### Data set of sheets that contain titanium with density of states near the Fermi level and mean nearest-neighbour distance

Each row holds one of 12 sheets that contain titanium, together with its density of states near the Fermi level and mean nearest-neighbour distance. The values come from rev-vdW-DF2 calculations run in CP2K.

```
crystal                    form  DOS within 0.2 eV of the Fermi level (states/eV per atom)  mean nearest-neighbour distance (Å)
TiSeS       parallel, S over Ti                                                      0.228                                2.467
TiSnTe2Se2         single layer                                                      0.342                                2.679
TiSn2Se5S          single layer                                                      0.250                                2.627
Ti2W2Te7S          single layer                                                      0.657                                2.677
TiSnSe2S2          single layer                                                      0.234                                2.544
HfTiPTe2           single layer                                                      0.421                                2.662
TiMoTe4            single layer                                                      0.797                                2.771
ZrTiPTe2           single layer                                                      0.437                                2.674
TiSnPTe2           single layer                                                      0.479                                2.731
TiSnTeS3           single layer                                                      0.209                                2.511
TiSnS4             single layer                                                      0.168                                2.480
TiReSe4            single layer                                                      0.408                                2.532
```

Of all entries, TiMoTe4 has the largest mean nearest-neighbour distance (2.771 Å) and TiSeS the smallest (2.467 Å). As a tendency, density of states near the Fermi level and mean nearest-neighbour distance rise together. Entries with a higher density of states near the Fermi level generally show a larger mean nearest-neighbour distance. One exception is HfTiPTe2: its density of states near the Fermi level is higher than that of TiSnTe2Se2 (0.421 states/eV per atom against 0.342 states/eV per atom), yet its mean nearest-neighbour distance is smaller, at 2.662 Å against 2.679 Å.